## Calculated elastic constant C11 and density of states near the Fermi level of crystals that contain palladium

For this exercise, the elastic constant C11 and density of states near the Fermi level of 14 crystals that contain palladium were calculated with PBEsol, using Quantum ESPRESSO, and collected in the table below. Only the mean atomic mass was independent of the calculations, being fixed by the formula of each crystal.

```
crystal              C11 (GPa)  mean atomic mass (u)  DOS within 0.2 eV of the Fermi level (states/eV per atom)
AuPdSn (I4/mmm)         155.65                 140.7                                                       0.45
HgPd3 (Cu3Au type)      202.99                 130.0                                                       0.99
YInPd2 (Heusler)        152.06                 104.1                                                       0.50
YPd3 (Cu3Au type)       203.38                 102.0                                                       0.58
SrPd2 (cubic Laves)     136.78                 100.2                                                       0.49
GaPd (P2_13)            240.28                  88.1                                                       0.27
LiIn2Pd (Heusler)       100.52                  85.8                                                       0.26
LiInAgPd (F-43m)        101.23                  84.0                                                       0.33
ScAlPd2 (Heusler)       182.66                  71.2                                                       0.47
PdSiGe (I-4m2)          136.69                  69.0                                                       0.52
Ba2PdWO6 (Fm-3m)        151.36                  66.1                                                       0.31
LiMgPdSn (F-43m)        109.07                  64.1                                                       0.27
Li2InPd (F-43m)          78.99                  58.8                                                       0.37
Li2GaPd (F-43m)          93.53                  47.5                                                       0.36
```

In this set, the elastic constant C11 ranged from 78.99 GPa for Li2InPd to 240.28 GPa for GaPd. As a rule, though not without exceptions, the crystals with the higher elastic constant C11 were also those with the higher mean atomic mass. For GaPd compared with AuPdSn, the tendency was reversed. The elastic constant C11 was 240.28 GPa against 155.65 GPa, while the mean atomic mass was 88.1 u against 140.7 u, so GaPd had the higher elastic constant C11 and still the lower mean atomic mass. Nearly equal elastic constants C11 did not mean similar mean atomic masses: YInPd2 and Ba2PdWO6, at 152.06 GPa and 151.36 GPa, had mean atomic masses of 104.1 u and 66.1 u.